For 7 crystals of the Cu3Au type we compute the mean nearest-neighbour distance and density with PBE+D3(BJ), using CP2K 2026.2, and collect the results in the table below. Unlike the other columns, the mean atomic mass requires no calculation, since the formula determines it.

```
crystal  mean nearest-neighbour distance (Å)  density (g/cm³)  mean atomic mass (u)
SrPb3                                  3.543            9.361                   177
SrGa3                                  3.159            5.530                    74
CaPb3                                  3.454            9.428                   165
Ag3Au                                  2.879           12.805                   130
SrSn3                                  3.423            6.498                   111
BaPb3                                  3.618            9.410                   190
NaPb3                                  3.440            9.296                   161
```

As a rule, though not without exception, the crystals with the higher mean atomic mass also show the larger mean nearest-neighbour distance. Compare Ag3Au with SrGa3. The mean atomic mass of Ag3Au is higher (130 u against 74 u), while its mean nearest-neighbour distance is smaller (2.879 Å against 3.159 Å). We see a steady rise in the mean nearest-neighbour distance when a single element moves down its group: CaPb3 3.454 Å, SrPb3 3.543 Å, BaPb3 3.618 Å. The mean nearest-neighbour distance spans a range from 2.879 Å for Ag3Au to 3.618 Å for BaPb3.